Here we compare 13 crystals of space group P-4m2 in terms of their band gaps. The values were computed with PW91, using FLEUR MaX-R8.1. These calculations start from structures previously relaxed with PBEsol. Only the mean atomic mass is not a calculated quantity here. It is determined by the chemical formula.

```
crystal     band gap (eV)  mean atomic mass (u)
Ba2Na2H3F3          3.461                    38
Be2TeSe             1.855                    56
LuNbO4              1.448                    55
SnSiO4              1.403                    35
ZrHfS4              0.784                    66
Ga3AlAs4            0.671                    67
InAlSb2             0.491                    96
Si7Sn               0.289                    39
Pb2TeSe             0.267                   155
Ca2Sn3Pb3           0.000                   132
LiCuPbN2            0.000                    61
TaW7                0.000                   183
Co3Ni3Ru2           0.000                    69
```

A useful split is between the 3 crystals that contain lead and the others. The mean band gap is 0.089 eV for the former and 1.040 eV for the latter. As a rule, crystals with a larger band gap tend to have a lower mean atomic mass, though the tendency is not strict.

A counterexample is provided by InAlSb2 and LiCuPbN2. With a band gap of 0.491 eV, InAlSb2 lies above LiCuPbN2 at 0.000 eV, but its mean atomic mass, at 96 u, is higher than the 61 u found for LiCuPbN2. For ZrHfS4 and Si7Sn, the band gap values are 0.784 eV and 0.289 eV, respectively, so ZrHfS4 has the larger band gap. Its mean atomic mass of 66 u is nevertheless higher than the 39 u of Si7Sn, which again goes against the tendency.